# Calculated mean nearest-neighbour distance and surface energy of films that contain cadmium

The table lists the mean nearest-neighbour distance and surface energy of 10 films that contain cadmium. All values were calculated with MACE-MPA-0 in MACE.

| crystal | crystal structure | film | mean nearest-neighbour distance (Å) | surface energy (J/m²) |
|---|---|---|---|---|
| CdSnSb2(11-20) | R3m | 4.7 Å | 2.816 | 0.279 |
| Zn4CdS5(11-20) | R3m | 7.7 Å | 2.328 | 0.349 |
| MgCd2O3(11-20) | P3m1 | 5.1 Å | 2.043 | 0.839 |
| Cd4Te3Se(010) | Cm | 6.9 Å | 2.740 | 0.169 |
| ZnCdHg2S4(010) | Cm | 6.2 Å | 2.438 | 0.267 |
| Y2ZrCdO6(001) | P2_1/c | 11.5 Å | 2.132 | 1.115 |
| CdCoNiGe(110) | P4mm | 6.0 Å | 2.481 | 0.973 |
| MgZnCd2Te4(010) | Cm | 6.9 Å | 2.733 | 0.205 |
| Mg3Zn2CdTe6(10-10) | P31m | 20.1 Å | 2.724 | 0.215 |
| CdSnP2(110) | I-42d | 8.3 Å | 2.543 | 0.528 |

Sort the crystals by surface energy. The mean nearest-neighbour distance then mostly falls. So a higher surface energy tends to mean a smaller mean nearest-neighbour distance. The trend fails for CdSnSb2(11-20) and MgZnCd2Te4(010). Their surface energy values are 0.279 J/m² and 0.205 J/m². Their mean nearest-neighbour distance values are 2.816 Å and 2.733 Å. The mean nearest-neighbour distance of CdSnSb2(11-20) is larger, although its surface energy is higher. Of all the crystals, CdSnSb2(11-20) has the largest mean nearest-neighbour distance. It is 2.816 Å. At the other end stands MgCd2O3(11-20), with 2.043 Å.